Crystals of space group P-3m1: formation energy, bulk modulus, longitudinal speed of sound and density

This data set holds 10 crystals of space group P-3m1 with their formation energy, bulk modulus, longitudinal speed of sound and density, all calculated with PET-OMAD-S using UPET.

| crystal | formation energy (eV/atom) | bulk modulus (GPa) | longitudinal speed of sound (km/s) | density (g/cm³) |
|---|---|---|---|---|
| ZnSn2Se3 | -0.42 | 58 | 3.6 | 6.39 |
| AlIn2As3 | -0.11 | 69 | 4.1 | 6.33 |
| BaGa2Au3 | -0.47 | 69 | 3.0 | 11.06 |
| MgZn2N2 | -0.29 | 138 | 6.2 | 5.64 |
| Sc3RhRu2 | -0.70 | 140 | 5.4 | 7.65 |
| ScAlInN3 | -1.02 | 201 | 8.0 | 5.95 |
| TiAl2Ru3 | -0.72 | 202 | 6.3 | 8.32 |
| Cu2Ir | 0.07 | 212 | 4.8 | 14.12 |
| NbAl2Ru3 | -0.66 | 218 | 6.4 | 8.94 |
| ZrNbN2 | -1.57 | 266 | 7.4 | 7.93 |

The highest longitudinal speed of sound in the table belonged to ScAlInN3 (8.0 km/s), the lowest to BaGa2Au3 (3.0 km/s). Where the longitudinal speed of sound was higher, the bulk modulus was mostly higher too. An example that did not follow was MgZn2N2 against Cu2Ir. The longitudinal speed of sound was 6.2 km/s for MgZn2N2 and 4.8 km/s for Cu2Ir, yet the bulk modulus of MgZn2N2 (138 GPa) was lower than that of Cu2Ir (212 GPa). The 3 crystals that contain nitrogen averaged 7.2 km/s in longitudinal speed of sound, while all other crystals averaged 4.8 km/s.